For 6 point defects in crystals that contain niobium, the distance to the site's neighbours, maximum atomic spin moment, density of states near the Fermi level and change in volume per atom were obtained from r2SCAN+rVV10 calculations in the unnamed code and are collected in the following table.

```
crystal   crystal structure                      defect  mean distance to neighbours (Å)  max. spin moment of an atom (μB)  DOS within 0.4 eV of the Fermi level (states/eV per atom)  change in volume (%)
NbMoN2                P-6m2  Mn-doped, cell of 36 atoms                            2.237                               3.9                                                       0.36                -0.045
Ta2Nb2C3                R3m  Mn-doped, cell of 28 atoms                            2.107                               3.0                                                       0.32                -1.092
NbN               NiAs type  Co-doped, cell of 48 atoms                            2.216                               2.2                                                       0.21                -0.537
NbWSe4                P-6m2  Cr-doped, cell of 24 atoms                            2.525                               2.4                                                       0.20                -0.673
NbAlCo2             Heusler  Ga-doped, cell of 32 atoms                            2.576                               1.2                                                       0.24                -0.098
NbC               rock salt  Mn-doped, cell of 32 atoms                            2.193                               3.2                                                       0.39                -0.761
```

The largest maximum atomic spin moment in the table is found for Mn-doped NbMoN2 (3.9 μB), and the smallest for Ga-doped NbAlCo2 (1.2 μB). On the whole, crystals with a larger maximum atomic spin moment are found to have a higher density of states near the Fermi level. An exception is found for Cr-doped NbWSe4 and Ga-doped NbAlCo2. The maximum atomic spin moment of Cr-doped NbWSe4 is larger (2.4 μB against 1.2 μB), yet its density of states near the Fermi level is lower (0.20 states/eV per atom against 0.24 states/eV per atom).